Here are 13 crystals of four elements with their degree of spin polarisation near the Fermi level and density of states near the Fermi level. None of these numbers were measured. They come from PBE calculations run in the unnamed code. The crystal structures were relaxed beforehand with a different method, PBEsol.

```
crystal	degree of spin polarisation (%)	DOS within 0.2 eV of the Fermi level (states/eV per atom)
FeCo3Ni3Pt (Pmm2)	66.42	1.0
Mn3Au2PtSb3 (P3m1)	2.79	0.3
Mn3PtRu2Sb3 (P3m1)	3.17	0.7
Fe4CoNi2Pt (P4/mmm)	28.22	0.9
Co2Pt2GePb (P-6m2)	44.85	0.8
TiCo2Pt2Ge (P-6m2)	13.73	0.8
Mn3Co2PtSb3 (P3m1)	81.71	0.4
Mg2CdFeO4 (P4/mmm)	69.53	0.4
Co2Pt2SiGe (P-6m2)	20.45	0.7
Mn3Cu2PtSb3 (P3m1)	11.38	0.4
MnGaFeAs (P2_1)	57.43	0.6
TaV2CrC4 (C2/m)	3.91	0.5
Mn3Ni2PtSb3 (P3m1)	92.10	0.2
```

At the top for degree of spin polarisation near the Fermi level stands Mn3Ni2PtSb3, with 92.10 %. At the bottom stands Mn3Au2PtSb3, with 2.79 %. Does the degree of spin polarisation near the Fermi level follow the density of states near the Fermi level here? Not in any clear way. The 3 crystals that contain nickel have a mean degree of spin polarisation near the Fermi level of 62.25 %. The others average 30.89 %.